The table lists the lattice parameter a and density of states near the Fermi level of 12 crystals of the WC type, calculated with PBEsol in Quantum ESPRESSO 7.5. The formula alone sets the mean atomic mass, so this column is not a calculated result.

| crystal | a (Å) | DOS within 0.2 eV of the Fermi level (states/eV per atom) | mean atomic mass (u) |
|---|---|---|---|
| CoNi | 2.453 | 1.00 | 58.8 |
| ZnCo | 2.551 | 1.08 | 62.2 |
| TiCu | 2.646 | 1.07 | 55.7 |
| LiPt | 2.715 | 0.30 | 101.0 |
| LiPd | 2.746 | 0.32 | 56.7 |
| AgPt | 2.757 | 0.39 | 151.5 |
| SiC | 2.844 | 0.28 | 20.0 |
| WN | 2.845 | 0.49 | 98.9 |
| CdPt | 2.908 | 0.54 | 153.7 |
| ZrHf | 3.174 | 0.91 | 134.9 |
| VSe | 3.273 | 0.86 | 65.0 |
| PbBi | 3.419 | 0.55 | 208.1 |

ZnCo has the highest density of states near the Fermi level in the table, at 1.08 states/eV per atom, and SiC the lowest, at 0.28 states/eV per atom. These results do not tie the density of states near the Fermi level to the lattice parameter a in any consistent way.